### Calculated surface energy, work function and mean nearest-neighbour distance for films with (11-20) faces that contain carbon

Here are 6 films with (11-20) faces that contain carbon with their surface energy, work function and mean nearest-neighbour distance. The values come from PBEsol calculations run in Quantum ESPRESSO.

```
crystal         crystal structure   film  surface energy (J/m²)  work function (eV)  mean nearest-neighbour distance (Å)
TiNbC2(11-20)                R-3m  4.6 Å                  3.810               3.958                                 2.13
ScNbC2(11-20)                R-3m  6.3 Å                  3.109               3.401                                 2.08
TaNbC2(11-20)               P-6m2  9.1 Å                  2.790               3.985                                 2.15
WSiC2(11-20)                  R3m  4.6 Å                  2.170               4.669                                 1.87
SiGePbC(11-20)                R3m  5.7 Å                  1.077               4.612                                 2.07
Si2GeC(11-20)                P3m1  8.5 Å                  0.384               4.380                                 2.00
```

The highest surface energy here belongs to TiNbC2(11-20), at 3.810 J/m². The lowest surface energy belongs to Si2GeC(11-20), at 0.384 J/m². As a rule, a higher surface energy goes along with a smaller work function in this table, though it doesn't hold for every pair. It doesn't hold for WSiC2(11-20) and Si2GeC(11-20). With 2.170 J/m² against 0.384 J/m², WSiC2(11-20) has the higher surface energy of the two, yet its work function (4.669 eV) is larger than that of Si2GeC(11-20) (4.380 eV). For the 3 crystals that contain niobium, the mean surface energy is 3.236 J/m². For all the others it is 1.210 J/m².